# Table of elastic constant C33 and shear modulus for crystals that contain copper

The following table collects the calculated elastic constant C33 and shear modulus of 14 crystals that contain copper. The calculations were carried out in SevenNet 0.13.0 at the SevenNet-l3i5 level.

```
crystal             C33 (GPa)  shear modulus (GPa)
CuRu3 (R-3m)              458                   79
CoCuPt2 (I-4m2)           283                   47
Co3Ni3Cu2 (P4mm)          264                   81
Co3Ni3Cu2 (P-4m2)         253                   81
Mn2Cu2AsP (P4mm)          176                   44
ScCu2IN2 (I-4m2)          161                   29
Cu6SnSb (P4/mmm)          156                   19
CdCu2O3 (P3m1)            141                   11
Ni2CuSn3 (R-3c)           134                   20
ZnCuS2 (P3m1)             117                   19
Cu8Sb3As (P4mm)           104                   16
Mg3CuS4 (P-6m2)            95                   16
CuAu5Sn6 (P-3m1)           88                   15
Cu2SiO4 (I4_1/amd)         41                   41
```

Crystals with a higher shear modulus tend to have a higher elastic constant C33 as well. Of Cu2SiO4 and CdCu2O3, it is Cu2SiO4 that has the higher shear modulus (41 GPa, against 11 GPa for CdCu2O3). Its elastic constant C33, however, is lower: 41 GPa against 141 GPa. The elastic constant C33 ranges from 41 GPa for Cu2SiO4 to 458 GPa for CuRu3.